# Minimum direct gaps across crystals of space group P6_3mc that contain sulfur

Computed with PBE0@PBE (GPAW): minimum direct gaps for 6 crystals of space group P6_3mc that contain sulfur. The crystal structures used here were relaxed with PBE+D3(BJ) first. The mean atomic mass needs no calculation, just the formula.

| crystal | mean atomic mass (u) | minimum direct gap (eV) |
|---|---|---|
| GaS | 50.9 | 3.10 |
| HfS2 | 80.9 | 3.58 |
| SnSeS | 76.6 | 2.30 |
| SnS2 | 60.9 | 2.88 |
| WSeS | 98.3 | 2.91 |
| GaInS2 | 62.2 | 2.48 |

Here the mean atomic mass and the minimum direct gap look unrelated.